# Table of lattice parameter a, product of resistivity and mean free path and density of states near the Fermi level, crystals with the rock-salt structure

Below are 8 crystals with the rock-salt structure. For each, lattice parameter a, product of resistivity and mean free path and density of states near the Fermi level were calculated with r2SCAN, using the unnamed plane-wave code.

```
crystal  a (Å)  resistivity × mean free path (×10⁻¹⁶ Ω m²)  DOS within 0.2 eV of the Fermi level (states/eV per atom)
ScS       5.21                                         8.7                                                        0.5
InP       5.49                                        10.6                                                        0.5
NiI       5.44                                         8.5                                                        0.8
LuS       5.36                                         9.4                                                        0.4
YAs       5.82                                        98.6                                                        0.1
ZrB       4.91                                         7.2                                                        0.6
GaTe      5.86                                        10.5                                                        0.4
InSe      5.86                                        10.8                                                        0.5
```

Where the product of resistivity and mean free path is larger, the density of states near the Fermi level is mostly lower. InSe does not follow this. Its product of resistivity and mean free path is larger than that of LuS, 10.8 ×10⁻¹⁶ Ω m² against 9.4 ×10⁻¹⁶ Ω m². Yet its density of states near the Fermi level is higher: 0.5 states/eV per atom against 0.4 states/eV per atom. The density of states near the Fermi level is highest for NiI (0.8 states/eV per atom) and lowest for YAs (0.1 states/eV per atom).